# Table: mean nearest-neighbour distance, formation energy and density for crystals of space group P3m1 that contain bismuth

For 9 crystals of space group P3m1 that contain bismuth we calculated the mean nearest-neighbour distance, formation energy and density with PBE in Quantum ESPRESSO 7.5, and the results are in the table below. The mean atomic mass column is taken from the formula rather than from the calculations.

\begin{tabular}{lrrrr}
\hline
crystal & mean nearest-neighbour distance (Å) & formation energy (eV/atom) & density (g/cm³) & mean atomic mass (u) \\
\hline
B3BiSbAs & 2.1948 & 0.4778 & 6.847 & 73.0 \\
LaSc2BiO6 & 2.2026 & -2.7429 & 6.324 & 53.4 \\
LuBiO3 & 2.2875 & -2.2929 & 10.106 & 86.4 \\
GaBBi2 & 2.5065 & 0.5577 & 7.693 & 124.6 \\
AlInBiAs & 2.6136 & -0.1039 & 5.640 & 106.4 \\
GaInBiP & 2.6251 & 0.0299 & 5.954 & 106.1 \\
CuAuSnBi & 2.7345 & -0.0435 & 10.658 & 147.1 \\
Ga2InBi3 & 2.8183 & 0.0193 & 6.839 & 146.9 \\
AlIn2Bi3 & 2.8710 & 0.0367 & 6.481 & 147.3 \\
\hline
\end{tabular}

Of all crystals in the table, AlIn2Bi3 has the largest mean nearest-neighbour distance (2.8710 Å) and B3BiSbAs the smallest mean nearest-neighbour distance (2.1948 Å). On the whole, the mean atomic mass and the mean nearest-neighbour distance go up together: a higher mean atomic mass tends to come with a larger mean nearest-neighbour distance. GaBBi2 and GaInBiP do not follow this. The mean atomic mass of GaBBi2 is higher (124.6 u versus 106.1 u), but its mean nearest-neighbour distance of 2.5065 Å is smaller than the 2.6251 Å of GaInBiP.